Table of maximum zone-centre phonon frequency without LO shift, elastic constant C13 and Debye temperature for 16 crystals of space group R3m. The calculations were done in SevenNet with SevenNet-0.

\begin{tabular}{lrrr}
\hline
crystal & max. phonon at Γ, no LO shift (cm⁻¹) & C13 (GPa) & elastic Debye temperature (K) \\
\hline
ZrHfAl4C5 & 781 & 74 & 624.1 \\
Al5AsP2N2 & 692 & 76 & 436.6 \\
Li2V3MnO8 & 614 & 68 & 386.3 \\
BaZrO2 & 561 & 50 & 250.2 \\
Si8Ge5C & 541 & 57 & 373.7 \\
Ga7Sb2P5 & 340 & 41 & 264.4 \\
Sr2ClF3 & 315 & 26 & 284.8 \\
AlAuTe2 & 308 & 38 & 122.3 \\
Zn3CdHgS5 & 303 & 40 & 242.8 \\
Co3Ni3Ir & 301 & 154 & 380.0 \\
MoSn3TeS7 & 291 & 19 & 197.6 \\
In4CdSb4S & 251 & 27 & 153.1 \\
GaAuTeSe & 229 & 30 & 124.5 \\
FeAuSe2 & 224 & 28 & 139.8 \\
ZnCuSe2 & 191 & 46 & 183.3 \\
Cd3PbSe4 & 176 & 29 & 133.2 \\
\hline
\end{tabular}

Roughly speaking, maximum zone-centre phonon frequency without LO shift follows Debye temperature: a higher Debye temperature mostly goes with a higher maximum zone-centre phonon frequency without LO shift. Not every pair follows it. For ZnCuSe2 the Debye temperature is 183.3 K and for AlAuTe2 it is 122.3 K, but the maximum zone-centre phonon frequency without LO shift of ZnCuSe2 (191 cm⁻¹) is lower than that of AlAuTe2 (308 cm⁻¹).